### Density, mean nearest-neighbour distance and minimum direct gap in crystals that contain lanthanum

For 9 crystals that contain lanthanum, density, mean nearest-neighbour distance and minimum direct gap were calculated with PBE, using VASP. The table gives the results.

| crystal | density (g/cm³) | mean nearest-neighbour distance (Å) | minimum direct gap (eV) |
|---|---|---|---|
| NaCaLaCl6 (P312) | 2.6 | 2.797 | 4.40 |
| LaF3 (ReO3 type) | 3.2 | 2.342 | 6.92 |
| RbLaAl2As2 (Pm) | 3.5 | 2.805 | 0.27 |
| La2I3Br3 (P-6) | 5.1 | 3.201 | 2.55 |
| La3BiCl4O4 (I4mm) | 5.8 | 2.618 | 4.08 |
| La2ZrPbO6 (R-3) | 6.7 | 2.215 | 2.77 |
| LaAl2BiO6 (R3) | 7.4 | 2.019 | 3.28 |
| NaLaHfPbO6 (F-43m) | 7.4 | 2.231 | 2.49 |
| LaBiO3 (R3c) | 7.5 | 2.296 | 3.30 |

- The density ranges from 2.6 g/cm³ for NaCaLaCl6 to 7.5 g/cm³ for LaBiO3.
- The table shows a tendency: a larger mean nearest-neighbour distance goes mostly with a lower density.
- La2I3Br3 and NaCaLaCl6 go against this. La2I3Br3 has the larger mean nearest-neighbour distance (3.201 Å against 2.797 Å), yet its density is higher: 5.1 g/cm³ against 2.6 g/cm³.
- The same break shows for LaBiO3 against La2ZrPbO6. With the larger mean nearest-neighbour distance, 2.296 Å against 2.215 Å, LaBiO3 still has a density that is higher, 7.5 g/cm³ against 6.7 g/cm³.
- Mean density: 7.0 g/cm³ for the 5 crystals that contain oxygen, 3.6 g/cm³ for the others.